Listed below are 7 point defects in crystals that contain lead together with their distance to the site's neighbours and change in volume per atom. Each value comes from a calculation with PBEsol in GPAW 26.7.0.

| crystal | crystal structure | defect | mean distance to neighbours (Å) | change in volume (%) |
|---|---|---|---|---|
| Si2PbC3 | P3m1 | 16.7% B | 2.041 | 3.2 |
| PbS2 | I4/mcm | P-doped, cell of 24 atoms | 2.106 | -0.2 |
| ZrGePb2O6 | I4mm | 16.7% N | 2.257 | 6.7 |
| Si3Pb | P-4m2 | In-doped, cell of 32 atoms | 2.551 | -0.5 |
| Pb3SeS2 | P2/m | Sb-doped, cell of 24 atoms | 3.030 | 0.3 |
| SnPbTe2 | Pmma | 25% In | 3.177 | -1.7 |
| MgPb2Te2Se | P3m1 | Tl-doped, cell of 24 atoms | 3.197 | -0.5 |

Of the crystals in the table, Tl-doped MgPb2Te2Se has the largest distance to the site's neighbours, at 3.197 Å, and Si2PbC3 with 16.7% B has the smallest, at 2.041 Å. In most cases, a larger change in volume per atom goes together with a smaller distance to the site's neighbours. Compare ZrGePb2O6 with 16.7% N and Si2PbC3 with 16.7% B: the change in volume per atom is larger for ZrGePb2O6 with 16.7% N (6.7 % as opposed to 3.2 %), yet the distance to the site's neighbours of ZrGePb2O6 with 16.7% N is larger, at 2.257 Å against 2.041 Å.